# Crystals of space group Pc that contain nitrogen compared by mean nearest-neighbour distance and lattice parameter c

Using Quantum ESPRESSO 7.5 with PBE, we calculated the mean nearest-neighbour distance and lattice parameter c of 8 crystals of space group Pc that contain nitrogen. Here are the numbers.

```
crystal    mean nearest-neighbour distance (Å)   c (Å)
MgZnSi2N4                                1.833  8.1490
AlGaAsN                                  2.045  6.3476
AlGaPN                                   2.059  6.0863
Mg2GeSnN4                                1.984  5.7450
AlGaSbN                                  2.120  5.7352
Mg2SiGeN4                                1.871  5.4229
Zn2SiGeN4                                1.860  5.3875
Ti3MoN2                                  2.057  5.3028
```

- The largest lattice parameter c in the table belongs to MgZnSi2N4 (8.1490 Å), and the smallest to Ti3MoN2 (5.3028 Å).
- In this table there is no clear relation between the mean nearest-neighbour distance and the lattice parameter c.
- On average, the lattice parameter c is 5.5185 Å for the 3 crystals that contain germanium and 6.3242 Å for all others.